## Films with (001) faces: computed mean nearest-neighbour distance and surface energy

Using UPET 0.3.1 with PET-OMat-S, the mean nearest-neighbour distance and surface energy were calculated for 15 films with (001) faces, and the table below gives the values.

```
crystal       crystal structure    film  mean nearest-neighbour distance (Å)  surface energy (J/m²)
HfC(001)              rock salt   6.9 Å                               2.2708                    1.7
NiSi(001)                  Pmmn  14.0 Å                               2.3580                    1.9
AlCo(001)                 P2_13   9.2 Å                               2.3828                    2.0
Ni2Ge(001)                 Pnma   3.6 Å                               2.3938                    1.5
Fe2Ni(001)                 Cmcm   6.8 Å                               2.4387                    2.4
Co3Ir2(001)                Immm  19.4 Å                               2.4700                    2.6
TiSi2(001)                 Fddd   8.5 Å                               2.5110                    1.7
Ni2Pd(001)                 C2/c   6.3 Å                               2.5223                    1.7
BaSi(001)                  Cmcm   4.1 Å                               2.7896                    0.5
PbS(001)              rock salt  15.0 Å                               2.8635                    0.2
Pb3Se2S(001)               Immm  19.2 Å                               2.9694                    0.3
NaBr(001)             rock salt  15.1 Å                               2.9880                    0.1
Pb2TeSe(001)               C2/m  21.8 Å                               3.0685                    0.3
SnTe(001)             rock salt   9.4 Å                               3.1078                    0.2
K(001)                      bcc   7.8 Å                               4.5536                    0.1
```

- In most cases, a crystal with a larger mean nearest-neighbour distance has a lower surface energy.
- Against this trend, Co3Ir2(001) has a larger mean nearest-neighbour distance than HfC(001) (2.4700 Å and 2.2708 Å), but a surface energy that is higher, 2.6 J/m² as opposed to 1.7 J/m².
- Taken on their own, the 3 crystals that contain lead give a mean surface energy of 0.3 J/m², against 1.4 J/m² for the rest.